A look at the band gap and lattice parameter a of crystals of space group P2_13

What follows is a table of band gap and lattice parameter a for 9 crystals of space group P2_13, all of it calculated with SCAN in VASP.

```
crystal,band gap (eV),a (Å)
CoSi,0.00,4.365
RuSi,0.34,4.674
PtSi,0.00,4.884
SnSO,0.53,5.726
RhGe,0.00,4.901
NiSi,0.00,4.449
AlNi,0.00,4.555
HfSO,3.26,5.645
ZrSO,2.85,5.717
```

I see a general tendency for the lattice parameter a to be larger when the band gap is larger. It is a tendency, not a law. The rule does not hold for RuSi compared with RhGe. Its band gap is larger (0.34 eV versus 0.00 eV), but its lattice parameter a is smaller (4.674 Å versus 4.901 Å).